# Films that contain niobium: calculated surface energy and mean nearest-neighbour distance

The table lists the surface energy and mean nearest-neighbour distance of 19 films that contain niobium. All values were calculated with PET-OMat-S in UPET 0.3.1.

| crystal | crystal structure | film | surface energy (J/m²) | mean nearest-neighbour distance (Å) |
|---|---|---|---|---|
| Nb2Cu3O8(010) | P-1 | 4.8 Å | 1.053 | 1.8576 |
| YNbO4(010) | Imm2 | 9.9 Å | 0.769 | 1.9570 |
| Ti2NbN3(001) | Immm | 18.2 Å | 2.364 | 2.1058 |
| HfNbN2(11-20) | P-6m2 | 6.1 Å | 2.076 | 2.1116 |
| HfTiNbN3(010) | Imm2 | 8.7 Å | 1.139 | 2.1302 |
| Ta2Nb4C3(110) | C2/m | 9.2 Å | 2.993 | 2.1438 |
| NbC(001) | rock salt | 4.4 Å | 1.355 | 2.1536 |
| TaNb3C4(11-20) | R-3m | 7.9 Å | 2.811 | 2.1665 |
| Ta2NbP3(10-10) | P-62m | 14.8 Å | 2.357 | 2.5183 |
| NbMnAs2(10-10) | P-3m1 | 12.4 Å | 0.948 | 2.5208 |
| Nb2VSn(010) | Ama2 | 3.7 Å | 1.909 | 2.5296 |
| NbSi2(0001) | P6_222 | 6.6 Å | 1.878 | 2.5682 |
| NbZn3(111) | Cu3Au type | 4.5 Å | 1.430 | 2.6002 |
| NbWMo(010) | Fmm2 | 4.6 Å | 2.632 | 2.6006 |
| TaNbRu2(110) | P4/mmm | 8.7 Å | 2.311 | 2.6507 |
| NbW(010) | Cmmm | 4.6 Å | 2.544 | 2.6787 |
| BaNbMnAs2(100) | I-4m2 | 8.0 Å | 1.024 | 2.6835 |
| MgNbPt2(110) | P4/mmm | 6.1 Å | 1.783 | 2.7765 |
| NbSn2(010) | Fddd | 9.8 Å | 1.063 | 2.8381 |

The surface energy varies without a clear dependence on the mean nearest-neighbour distance. NbSn2(010) shows the largest mean nearest-neighbour distance in the table, with 2.8381 Å. Nb2Cu3O8(010) lies at the other end, with 1.8576 Å. With 2.1116 Å and 2.1438 Å, the mean nearest-neighbour distances of HfNbN2(11-20) and Ta2Nb4C3(110) are close. Their surface energies of 2.076 J/m² and 2.993 J/m² are not.